### Table of density and mean nearest-neighbour distance for crystals that contain sulfur

Calculations with PBE in VASP provided the density and mean nearest-neighbour distance of the 12 crystals that contain sulfur listed here. The column with the mean atomic mass follows from the formula alone.

```json
[
  {"crystal": "In8Te3Se2S3", "structure": "P4mm", "density (g/cm³)": 6.36, "mean atomic mass (u)": 97.22, "mean nearest-neighbour distance (Å)": 3.083},
  {"crystal": "Sn2PbS3", "structure": "P-3m1", "density (g/cm³)": 5.82, "mean atomic mass (u)": 90.13, "mean nearest-neighbour distance (Å)": 2.940},
  {"crystal": "BaPbS2O8", "structure": "Pmc2_1", "density (g/cm³)": 5.06, "mean atomic mass (u)": 44.72, "mean nearest-neighbour distance (Å)": 1.685},
  {"crystal": "Zn4CdSe4S", "structure": "Imm2", "density (g/cm³)": 4.99, "mean atomic mass (u)": 72.19, "mean nearest-neighbour distance (Å)": 2.454},
  {"crystal": "Cd3CoSe2S2", "structure": "Amm2", "density (g/cm³)": 4.99, "mean atomic mass (u)": 77.28, "mean nearest-neighbour distance (Å)": 2.476},
  {"crystal": "Ge2SeS", "structure": "P4/mmm", "density (g/cm³)": 4.96, "mean atomic mass (u)": 64.07, "mean nearest-neighbour distance (Å)": 2.778},
  {"crystal": "SnS", "structure": "Pnma", "density (g/cm³)": 4.87, "mean atomic mass (u)": 75.38, "mean nearest-neighbour distance (Å)": 2.650},
  {"crystal": "Zn3Cd5SeS7", "structure": "P3m1", "density (g/cm³)": 4.54, "mean atomic mass (u)": 66.35, "mean nearest-neighbour distance (Å)": 2.474},
  {"crystal": "ZnCuS4", "structure": "P2_1/c", "density (g/cm³)": 4.13, "mean atomic mass (u)": 42.86, "mean nearest-neighbour distance (Å)": 2.199},
  {"crystal": "NaNbS3", "structure": "R3c", "density (g/cm³)": 3.20, "mean atomic mass (u)": 42.42, "mean nearest-neighbour distance (Å)": 2.399},
  {"crystal": "Mg4CdTeS4", "structure": "R3m", "density (g/cm³)": 3.01, "mean atomic mass (u)": 46.55, "mean nearest-neighbour distance (Å)": 2.507},
  {"crystal": "TaNbS5", "structure": "I4mm", "density (g/cm³)": 2.99, "mean atomic mass (u)": 62.02, "mean nearest-neighbour distance (Å)": 2.331}
]
```

In8Te3Se2S3 shows the largest mean nearest-neighbour distance in the table, 3.083 Å, while BaPbS2O8 shows the smallest, 1.685 Å. As a tendency, the mean atomic mass is higher for the crystals with a larger mean nearest-neighbour distance. Ge2SeS and Cd3CoSe2S2 run against this tendency. The mean nearest-neighbour distance is 2.778 Å for Ge2SeS and 2.476 Å for Cd3CoSe2S2, but the mean atomic mass of Ge2SeS, 64.07 u, is lower than that of Cd3CoSe2S2, 77.28 u. A similar mean nearest-neighbour distance does not imply a similar mean atomic mass: Cd3CoSe2S2 and Mg4CdTeS4 have 2.476 Å and 2.507 Å in the first, but 77.28 u and 46.55 u in the second.